# Debye temperature, maximum zone-centre phonon frequency without LO shift and Young's modulus of crystals of space group Cm

Calculations with PET-OMat-S in UPET 0.3.1 supply the Debye temperature, maximum zone-centre phonon frequency without LO shift and Young's modulus of 9 crystals of space group Cm, which the following table sets side by side. The formula alone fixes the mean atomic mass, so this column is not a computed result.

```json
[
  {"crystal": "Ni3Sn2Bi2", "elastic Debye temperature (K)": 223.4, "max. phonon at Γ, no LO shift (cm⁻¹)": 205.5, "mean atomic mass (u)": 118.8, "Young's modulus (GPa)": 86.90},
  {"crystal": "Ni3Sn2Sb2", "elastic Debye temperature (K)": 278.4, "max. phonon at Γ, no LO shift (cm⁻¹)": 236.8, "mean atomic mass (u)": 93.9, "Young's modulus (GPa)": 109.36},
  {"crystal": "Li2Pd7Pt7", "elastic Debye temperature (K)": 270.0, "max. phonon at Γ, no LO shift (cm⁻¹)": 338.8, "mean atomic mass (u)": 132.8, "Young's modulus (GPa)": 156.85},
  {"crystal": "TaAl2Co3", "elastic Debye temperature (K)": 378.5, "max. phonon at Γ, no LO shift (cm⁻¹)": 400.9, "mean atomic mass (u)": 68.6, "Young's modulus (GPa)": 166.04},
  {"crystal": "Al3Ga2As3P2", "elastic Debye temperature (K)": 392.0, "max. phonon at Γ, no LO shift (cm⁻¹)": 410.4, "mean atomic mass (u)": 50.7, "Young's modulus (GPa)": 104.82},
  {"crystal": "Al2Ga4As3P3", "elastic Debye temperature (K)": 382.9, "max. phonon at Γ, no LO shift (cm⁻¹)": 412.3, "mean atomic mass (u)": 54.2, "Young's modulus (GPa)": 106.95},
  {"crystal": "ZrHf5CN5", "elastic Debye temperature (K)": 497.2, "max. phonon at Γ, no LO shift (cm⁻¹)": 613.0, "mean atomic mass (u)": 88.8, "Young's modulus (GPa)": 365.98},
  {"crystal": "Al3GaIn4N8", "elastic Debye temperature (K)": 519.4, "max. phonon at Γ, no LO shift (cm⁻¹)": 719.6, "mean atomic mass (u)": 45.1, "Young's modulus (GPa)": 197.47},
  {"crystal": "Zr2SiC3", "elastic Debye temperature (K)": 586.4, "max. phonon at Γ, no LO shift (cm⁻¹)": 996.8, "mean atomic mass (u)": 41.1, "Young's modulus (GPa)": 234.80}
]
```

No crystal here has a maximum zone-centre phonon frequency without LO shift above that of Zr2SiC3, 996.8 cm⁻¹, and none falls below that of Ni3Sn2Bi2, 205.5 cm⁻¹. Where the maximum zone-centre phonon frequency without LO shift is higher, the Debye temperature tends to be higher too. With a maximum zone-centre phonon frequency without LO shift of 338.8 cm⁻¹, Li2Pd7Pt7 outranks Ni3Sn2Sb2 at 236.8 cm⁻¹. Its Debye temperature, however, comes out lower: 270.0 K for Li2Pd7Pt7 against 278.4 K for Ni3Sn2Sb2.